This table contains Poisson's ratio and shear modulus of 9 crystals of space group C2/m. The values come from SevenNet-0 calculations run in SevenNet. The column for mean atomic mass is computed from the formula alone.

```
crystal,Poisson's ratio,shear modulus (GPa),mean atomic mass (u)
CdPb5Se6,0.3023,19,135.2
Ba2Cu3AgO4,0.3418,22,63.7
In2Co3Bi2,0.3587,30,117.8
Al5Co2Rh3,0.3892,43,56.2
Fe3CoNi2,0.3416,49,57.3
YScSi2O7,0.3193,57,27.5
LuScSi2O7,0.3108,65,35.3
La2ScAlO6,0.3177,66,44.6
ZrHfW2C4,0.3725,87,85.7
```

No clear relation between mean atomic mass and Poisson's ratio is seen in this table. Mean Poisson's ratio: 0.3632 for the 3 crystals that contain cobalt, 0.3274 for the remaining ones.